### Table of mean nearest-neighbour distance and Young's modulus for crystals that contain gallium

Below are the mean nearest-neighbour distance and Young's modulus of 15 crystals that contain gallium, all computed with PET-MAD-S 1.6 using UPET.

| crystal | structure | mean nearest-neighbour distance (Å) | Young's modulus (GPa) |
|---|---|---|---|
| ScAl2GaN4 | Pm | 1.9165 | 229 |
| AlGa3In4N8 | P-4 | 1.9930 | 206 |
| Ga3In2As2N3 | C2 | 2.1072 | 142 |
| Ga3As2N | Imm2 | 2.1354 | 133 |
| Nb12Al2GaSn | Fm-3 | 2.6694 | 133 |
| GaAlP2 | Pmc2_1 | 2.3635 | 121 |
| AlGa2AsP2 | Cm | 2.3786 | 113 |
| AlGa4InAs2P4 | Cm | 2.3904 | 107 |
| AlGaInAs2P | Pm | 2.4390 | 92 |
| LiGa | Fd-3m | 2.6760 | 91 |
| AlGa3Bi2SbP | Cm | 2.5271 | 75 |
| AlGa2In3Sb4P2 | C2 | 2.5806 | 71 |
| GaIn3Sb2As2 | Cm | 2.6008 | 63 |
| AlGaIn4Sb6 | P3m1 | 2.7437 | 58 |
| LaAl2GaSb4 | Cm | 2.7098 | 54 |

The mean nearest-neighbour distance ranges from 1.9165 Å for ScAl2GaN4 to 2.7437 Å for AlGaIn4Sb6. In most cases, a crystal with a larger mean nearest-neighbour distance has a lower Young's modulus. One exception is Nb12Al2GaSn compared with AlGaInAs2P: a larger mean nearest-neighbour distance (2.6694 Å against 2.4390 Å), but a higher Young's modulus (133 GPa against 92 GPa). Likewise, LiGa has a larger mean nearest-neighbour distance than AlGa2In3Sb4P2 (2.6760 Å against 2.5806 Å), yet its Young's modulus is higher, at 91 GPa against 71 GPa.